The table lists phonon-limited resistivity at 300 K and mean nearest-neighbour distance for 8 crystals of space group P-3m1, calculated with PBEsol in the unnamed plane-wave code.

```
crystal   resistivity from phonons at 300 K (μΩ cm)  mean nearest-neighbour distance (Å)
TaW2                                           3.86                                 2.75
W2Mo                                           5.32                                 2.72
Al3NiRu2                                       3.82                                 2.52
Al3Ni2                                         5.16                                 2.42
Ta2Nb4C3                                      26.68                                 2.18
HfTi2CN2                                      16.26                                 2.16
TiNbN2                                        46.49                                 2.14
VMoC2                                         34.05                                 2.12
```

On the whole, phonon-limited resistivity at 300 K decreases as mean nearest-neighbour distance increases. Entries with a larger mean nearest-neighbour distance mostly show a lower phonon-limited resistivity at 300 K. TaW2 and Al3NiRu2 deviate from this tendency. TaW2 has the larger mean nearest-neighbour distance of the two (2.75 Å against 2.52 Å), yet its phonon-limited resistivity at 300 K is higher than that of Al3NiRu2 (3.86 μΩ cm against 3.82 μΩ cm). HfTi2CN2 and TiNbN2 have nearly the same mean nearest-neighbour distance (2.16 Å and 2.14 Å) but clearly different phonon-limited resistivities at 300 K (16.26 μΩ cm and 46.49 μΩ cm). The largest value of mean nearest-neighbour distance is found for TaW2, the smallest for VMoC2. The two values are 2.75 Å and 2.12 Å.